Results for films that contain selenium: mean nearest-neighbour distance, density of states near the Fermi level and work function

The table lists mean nearest-neighbour distance, density of states near the Fermi level and work function for 9 films that contain selenium, calculated with PBE in the unnamed plane-wave code.

```
crystal,crystal structure,film,mean nearest-neighbour distance (Å),DOS within 0.2 eV of the Fermi level (states/eV per atom),work function (eV)
Ru3W3Se2O10(100),–,"10 Å, Se at the surface",1.999,0.45,4.6
CrNiTeSe(11-20),–,"8 Å, Se at the surface",2.513,0.72,4.8
Ir5Se2O8(100),–,"11 Å, Se at the surface",2.022,0.70,4.9
Cu3SbSe4(100),I-42m,11.5 Å,2.404,0.51,5.0
CdSe(110),–,"8 Å, Se at the surface",2.689,0.07,5.0
Cu2TeSe(11-20),P-6m2,8.1 Å,2.496,0.72,5.2
Pd3Te4Se2(10-10),–,"11 Å, Se at the surface",2.630,0.52,5.2
Hf3V3Se4O8(110),–,"7 Å, Se at the surface",2.045,0.40,5.4
AgSe(110),–,"10 Å, Se at the surface",2.542,0.93,5.8
```

Of all entries, AgSe(110) has the highest density of states near the Fermi level, 0.93 states/eV per atom, and CdSe(110) the lowest, 0.07 states/eV per atom. No clear relation between density of states near the Fermi level and work function is seen in this table.